**Computed values for crystals that contain arsenic: minimum direct gaps**

I calculated the minimum direct gaps of 20 crystals that contain arsenic with HSE03, using VASP, and put the results in the table below. The structures were relaxed beforehand with PBE, not with the method used for these values. The mean atomic mass column comes straight from the chemical formula, not from the calculations.

| crystal | structure | minimum direct gap (eV) | mean atomic mass (u) |
|---|---|---|---|
| Ga2In3As5 | I-4m2 | 0.202 | 85.9 |
| AlInSbAs | Pmm2 | 0.573 | 84.6 |
| Ga2SbAs | P-4m2 | 0.243 | 84.0 |
| In2AsP | R3m | 0.472 | 83.9 |
| In3AsP2 | P3m1 | 0.580 | 80.2 |
| Al2In3As4P | Cm | 1.085 | 72.9 |
| AlBSbAs | R3m | 1.632 | 58.6 |
| Al3Ga3As5P | P3m1 | 1.362 | 58.0 |
| Ga10SbAsP8 | Pm | 0.955 | 57.1 |
| Al2GaBAs4 | Pm | 0.936 | 54.3 |
| Al3SbAsP | Imm2 | 1.678 | 51.4 |
| AlAs | zinc blende | 2.440 | 51.0 |
| AlBAs2 | P3m1 | 0.733 | 46.9 |
| BeSiAs2 | R3m | 0.825 | 46.7 |
| Al2GaAsP2 | P3m1 | 2.178 | 43.4 |
| BAs | zinc blende | 3.905 | 42.9 |
| NaMgAs | P4/nmm | 1.514 | 40.7 |
| Zn2As2O7 | C2/m | 3.731 | 35.7 |
| Mg2As2O7 | C2/m | 4.777 | 28.2 |
| AlAsO4 | P3_121 | 5.486 | 27.7 |

Crystals with a higher mean atomic mass mostly have a smaller minimum direct gap, though not in every case. I'd point to AlBSbAs and AlBAs2 as one exception. The mean atomic mass is 58.6 u for AlBSbAs and 46.9 u for AlBAs2, while the minimum direct gap is 1.632 eV for AlBSbAs and 0.733 eV for AlBAs2, so the minimum direct gap of AlBSbAs is larger despite its higher mean atomic mass.